This table holds calculated values, not measured ones: the band gap and mean nearest-neighbour distance of 10 crystals that contain indium, obtained with r2SCAN+D3(BJ) in the unnamed code. The column for mean atomic mass needs no calculation. It follows from the formula of each crystal.

| crystal | structure | band gap (eV) | mean nearest-neighbour distance (Å) | mean atomic mass (u) |
|---|---|---|---|---|
| Ga7In | I4/mmm | 0.000 | 2.868 | 75 |
| InGaZnO4 | R3m | 1.797 | 1.976 | 45 |
| InSe | P6_3mc | 0.849 | 2.643 | 97 |
| InAs | zinc blende | 0.161 | 2.633 | 95 |
| InP | zinc blende | 1.107 | 2.546 | 73 |
| InBi | zinc blende | 0.000 | 2.909 | 162 |
| GaIn | Cmmm | 0.000 | 3.017 | 92 |
| In3BSb2N2 | Pm | 0.000 | 2.183 | 78 |
| Ga3In5 | Fmmm | 0.000 | 3.070 | 98 |
| KInP2S7 | C2 | 2.525 | 2.202 | 40 |

As a tendency, the band gap falls as the mean nearest-neighbour distance rises in this table. InSe and In3BSb2N2 go against this: with 2.643 Å against 2.183 Å, InSe has the larger mean nearest-neighbour distance, while its band gap (0.849 eV) is larger than that of In3BSb2N2 (0.000 eV).